For 9 crystals of three elements, the volume per atom, formation energy and density of states near the Fermi level were calculated with VASP 6.6.1 at the LDA level and are given in the table. The mean atomic mass is not a result of the calculations. It follows directly from the chemical formula.

```
crystal                volume per atom (Å³)  mean atomic mass (u)  formation energy (eV/atom)  DOS within 0.2 eV of the Fermi level (states/eV per atom)
MgGeSb2 (R3m)                        30.940                    85                      0.0499                                                        0.4
Ga3BSb4 (R3m)                        25.177                    88                      0.1212                                                        0.0
InCuTe2 (P4/mmm)                     23.921                   108                     −0.0130                                                        0.5
CdAgSb (half-Heusler)                22.739                   114                      0.0081                                                        0.3
LaGa3Pd (I-4m2)                      18.638                    91                     −0.7396                                                        0.4
MgHfP2 (R-3m)                        17.829                    66                     −0.9463                                                        0.2
TaSiGe (Cm)                          14.926                    94                     −0.3630                                                        0.3
Ni4PtGe3 (Pm)                        12.498                    81                     −0.2983                                                        0.5
ZrTi2C3 (I4/mmm)                     10.758                    37                     −0.8381                                                        0.1
```

There is a tendency for the volume per atom to be larger in crystals whose formation energy is higher. One exception is Ni4PtGe3. Its formation energy is higher than that of LaGa3Pd (−0.2983 eV/atom against −0.7396 eV/atom), but its volume per atom, 12.498 Å³, is smaller than that of LaGa3Pd, 18.638 Å³. Ga3BSb4 has the highest formation energy (0.1212 eV/atom) and MgHfP2 the lowest (−0.9463 eV/atom). Separating the 3 crystals that contain antimony from the others gives mean formation energies of 0.0597 eV/atom and −0.5331 eV/atom, respectively. It is known that LDA slightly underestimates volumes compared with measurements. The densities are therefore slightly too high.